This page gives calculated density of states near the Fermi level, Debye temperature and shear modulus for 11 crystals of space group P6_3/mmc. The calculations were done in the unnamed code at the r2SCAN level.

| crystal | DOS within 0.2 eV of the Fermi level (states/eV per atom) | elastic Debye temperature (K) | shear modulus (GPa) |
|---|---|---|---|
| Zr2RuB | 0.812 | 318.87 | 43.4 |
| TiMoN2 | 0.595 | 835.31 | 213.6 |
| Ti2InGe | 0.594 | 348.65 | 48.4 |
| MnNiSn | 0.565 | 280.22 | 36.3 |
| Zr2HfC | 0.495 | 386.47 | 80.2 |
| Fe3As | 0.476 | 347.70 | 46.6 |
| Zr2SnC | 0.371 | 442.79 | 89.3 |
| NaIn2 | 0.319 | 195.47 | 16.3 |
| Zr2AlC | 0.305 | 547.84 | 98.6 |
| Au | 0.277 | 136.57 | 20.5 |
| LiAuGe | 0.275 | 197.41 | 20.7 |

Of all crystals in the table, TiMoN2 has the highest Debye temperature (835.31 K) and Au the lowest Debye temperature (136.57 K). On the whole, the Debye temperature and the shear modulus go up together: a higher Debye temperature tends to come with a higher shear modulus. NaIn2 and Au do not follow this. The Debye temperature of NaIn2 is higher (195.47 K versus 136.57 K), but its shear modulus of 16.3 GPa is lower than the 20.5 GPa of Au.